The table lists the minimum direct gaps of 9 crystals of space group P3m1 that contain nitrogen, calculated with PBEsol in CP2K 2026.2. The calculations used crystal structures that had been relaxed with PBE. The mean atomic mass in the table is determined by the composition alone and is not an output of the calculations.

```
crystal,minimum direct gap (eV),mean atomic mass (u)
YAl7N8,2.6,24.36
Ga2InBN4,0.8,40.14
Al7InN8,1.3,25.98
Al3Ga2BN6,2.8,26.27
Ga3AlN4,2.0,36.52
AlGaBN3,3.1,24.92
Ga3InN4,0.5,47.50
Al7BN8,3.9,19.48
ScAlGaN3,2.0,30.61
```

Al7BN8 has the largest minimum direct gap of all entries, 3.9 eV, while Ga3InN4 has the smallest minimum direct gap, 0.5 eV. Crystals with a higher mean atomic mass tend to have a smaller minimum direct gap, although not without exception. Although the mean atomic mass of Ga3AlN4 (36.52 u) is higher than that of Al7InN8 (25.98 u), the minimum direct gap of Ga3AlN4 (2.0 eV) is larger than that of Al7InN8 (1.3 eV). Grouping the table by whether the crystals contain indium gives a mean minimum direct gap of 0.9 eV for those 3 crystals and 2.7 eV for the others.